Point defects in crystals that contain magnesium: calculated substitution energy and maximum gap near the Fermi level

For 10 point defects in crystals that contain magnesium, the table reports substitution energy and maximum gap near the Fermi level as obtained from calculations with LDA. These calculations were carried out in GPAW 26.7.0.

| crystal | crystal structure | defect | substitution energy (eV) | max. gap near the Fermi level (eV) |
|---|---|---|---|---|
| MgZn4CdO6 | P3m1 | N-doped, cell of 36 atoms | 4.82 | 0.45 |
| MgHgS2 | R3m | Li-doped, cell of 28 atoms | 1.61 | 0.88 |
| MgZnO2 | P-4m2 | Sb-doped, cell of 32 atoms | 5.80 | 1.77 |
| MgZn2S3 | P3m1 | Ga-doped, +1% biaxial strain in the (0001) plane, cell of 24 atoms | 1.47 | 1.83 |
| Mg3SeS2 | P3m1 | As-doped, cell of 24 atoms | 3.62 | 1.94 |
| MgGeN2 | Pna2_1 | Cu-doped, cell of 32 atoms | 3.94 | 2.11 |
| Mg2SiGeO6 | R3 | Cu-doped, cell of 40 atoms | 5.54 | 3.25 |
| Mg7ZnO8 | Cmmm | N-doped, cell of 32 atoms | 6.21 | 3.46 |
| Mg2NbAlO6 | R3 | Ge-doped, cell of 40 atoms | 4.94 | 3.49 |
| MgSiN2 | Pna2_1 | O-doped, cell of 32 atoms | 0.42 | 3.80 |

The maximum gap near the Fermi level ranges from 0.45 eV for N-doped MgZn4CdO6 to 3.80 eV for O-doped MgSiN2. The table shows no clear relation between the substitution energy and the maximum gap near the Fermi level. The mean maximum gap near the Fermi level is 1.55 eV over the 3 crystals that contain sulfur. Over all other crystals it is 2.62 eV.